This memo reports the density, density of states near the Fermi level, formation energy and mean nearest-neighbour distance of 7 crystals that contain titanium. All values were calculated with rev-vdW-DF2 using VASP.

| crystal | structure | density (g/cm³) | DOS within 0.2 eV of the Fermi level (states/eV per atom) | formation energy (eV/atom) | mean nearest-neighbour distance (Å) |
|---|---|---|---|---|---|
| Ti2InN | P6_3/mmc | 6.525 | 0.585 | -1.1918 | 2.31 |
| Hf2TiSe6 | P-3m1 | 6.837 | 0.157 | -1.2681 | 2.64 |
| TiPtMoSe6 | R3 | 6.936 | 0.531 | -0.5356 | 2.55 |
| TiMoTe4 | P2/m | 7.097 | 0.764 | -0.3823 | 2.75 |
| Hf2TiSe5S | P3m1 | 6.588 | 0.143 | -1.3335 | 2.61 |
| TiPS3 | C2/m | 3.067 | 0.592 | -0.8278 | 2.16 |
| ZrTiTe4 | P2/m | 6.388 | 0.383 | -0.7956 | 2.81 |

- At 0.764 states/eV per atom, the density of states near the Fermi level of TiMoTe4 is the highest in this set. That of Hf2TiSe5S, at 0.143 states/eV per atom, is the lowest.
- In general, crystals with a higher density of states near the Fermi level also have a higher formation energy, although the relation is not strict.
- This does not hold for Ti2InN and ZrTiTe4. The density of states near the Fermi level is 0.585 states/eV per atom for Ti2InN and 0.383 states/eV per atom for ZrTiTe4, whereas the formation energy is -1.1918 eV/atom for Ti2InN and -0.7956 eV/atom for ZrTiTe4, so that the formation energy of Ti2InN is lower.
- The 3 crystals that contain selenium have a mean density of states near the Fermi level of 0.277 states/eV per atom, compared with 0.581 states/eV per atom for the remaining crystals.